# Volume per atom and Young's modulus of crystals of space group Pm that contain sulfur

Below are 12 crystals of space group Pm that contain sulfur. For each, volume per atom and Young's modulus were computed with PET-OMat-S in UPET 0.3.1.

| crystal | volume per atom (Å³) | Young's modulus (GPa) |
|---|---|---|
| Cd5Te3SeS | 32.9 | 37.6 |
| Zn3CdTe3S | 28.6 | 53.9 |
| Mg2Zn2Te2SeS | 27.4 | 48.9 |
| MgZn3Te2SeS | 26.5 | 56.4 |
| MgHg3S4 | 26.0 | 45.6 |
| Zn6Te3Se2S | 25.8 | 63.2 |
| Al4SeS3 | 24.5 | 44.6 |
| Al3In9S14 | 22.7 | 39.6 |
| Nb2InCoS2 | 16.7 | 146.2 |
| Nb2GaCoS2 | 15.6 | 157.4 |
| Nb2AlCoS2 | 15.5 | 179.2 |
| Fe3CoSe2S2 | 13.5 | 155.5 |

The largest volume per atom belongs to Cd5Te3SeS (32.9 Å³), and the smallest volume per atom to Fe3CoSe2S2 (13.5 Å³). Where the volume per atom is larger, the Young's modulus is mostly lower. Zn3CdTe3S and Al3In9S14 go against this. Zn3CdTe3S has the larger volume per atom (28.6 Å³ against 22.7 Å³) but the higher Young's modulus (53.9 GPa against 39.6 GPa). MgZn3Te2SeS and Al4SeS3 are another exception. MgZn3Te2SeS has the larger volume per atom, 26.5 Å³ against 24.5 Å³. Yet its Young's modulus is higher, 56.4 GPa against 44.6 GPa. Replacing one element by the next in its group gives Nb2AlCoS2 15.5 Å³, Nb2GaCoS2 15.6 Å³, Nb2InCoS2 16.7 Å³. The volume per atom increases each time. Split the table. The 4 crystals that contain cobalt average 15.3 Å³ in volume per atom, the remaining ones 26.8 Å³.